### Calculated band gap, density and effective hole mass of crystals that contain oxygen

For 9 crystals that contain oxygen, the band gap, density and effective hole mass were calculated with VASP 6.6.1 at the PBEsol+U level. The results are given in the table. Unlike the other quantities, the mean atomic mass follows from the composition alone and was not obtained from the calculations.

| crystal | band gap (eV) | density (g/cm³) | mean atomic mass (u) | hole mass (mₑ) |
|---|---|---|---|---|
| Ba3MgP2O (P4/mmm) | 0.455 | 3.899 | 73 | 0.344 |
| TiSnPb2O6 (P4/mmm) | 2.348 | 8.714 | 68 | 0.492 |
| TiSnPb2O6 (I4mm) | 2.438 | 8.632 | 68 | 0.626 |
| Mg3Sn2O5 (I4/mmm) | 0.986 | 4.689 | 39 | 0.856 |
| Mg2ZnCdO4 (P3m1) | 0.952 | 4.745 | 36 | 1.088 |
| Hf3GeO8 (P2/m) | 2.477 | 8.732 | 61 | 1.850 |
| TiO2 (P4_2nm) | 2.119 | 4.152 | 27 | 2.268 |
| MgZnRh4O8 (F-43m) | 0.896 | 6.877 | 45 | 2.708 |
| MgZnCo4O8 (F-43m) | 2.262 | 5.877 | 32 | 3.200 |

Crystals with a higher density tend to have a larger band gap as well. MgZnRh4O8 goes against this: its density is higher than that of TiO2 (6.877 g/cm³ against 4.152 g/cm³), yet its band gap is smaller (0.896 eV against 2.119 eV).

Among the crystals listed, the density is highest for Hf3GeO8, at 8.732 g/cm³, and lowest for Ba3MgP2O, at 3.899 g/cm³. The mean density is 5.217 g/cm³ for the 5 crystals that contain magnesium and 7.558 g/cm³ for those that do not.